Computed values of distance to the site's neighbours and change in volume per atom for point defects in crystals that contain silicon

Calculated values of distance to the site's neighbours and change in volume per atom are given below for 11 point defects in crystals that contain silicon. All were obtained with PBE using the unnamed code.

| crystal | crystal structure | defect | mean distance to neighbours (Å) | change in volume (%) |
|---|---|---|---|---|
| SiGe7 | P-43m | P-doped, cell of 64 atoms | 2.4581 | 0.1 |
| Si4GeC5 | P3m1 | Bi-doped, cell of 40 atoms | 2.1867 | 3.4 |
| Si3Ge2 | C2/m | As-doped, cell of 40 atoms | 2.5029 | 0.3 |
| PtIrSi2 | Pmn2_1 | 25% Ru | 2.6528 | −0.6 |
| BaSc4Si3 | P4/mmm | 12.5% Mn | 2.9748 | −2.5 |
| CoNi3Si8 | Pmmm | Sn-doped, cell of 24 atoms | 2.4886 | 3.7 |
| Li4SiO4 | P-1 | N-doped, cell of 36 atoms | 1.7386 | 1.1 |
| SiGe | P2_1 | Ga-doped, cell of 32 atoms | 2.4425 | 0.5 |
| Si5Ge6Sn | P31m | Sb-doped, cell of 36 atoms | 2.6881 | 1.6 |
| Si | diamond | 6.25% P | 2.3744 | −1.3 |
| Si2Ge13Sn | P3m1 | 7.69% In | 2.6820 | 2.7 |

Among the crystals listed, BaSc4Si3 with 12.5% Mn has the largest distance to the site's neighbours, at 2.9748 Å, and N-doped Li4SiO4 the smallest, at 1.7386 Å. No clear relation between the distance to the site's neighbours and the change in volume per atom is apparent in this table. The change in volume per atom is 0.1 % for P-doped SiGe7 and 3.7 % for Sn-doped CoNi3Si8, a clear difference, even though the distance to the site's neighbours is almost the same (2.4581 Å and 2.4886 Å).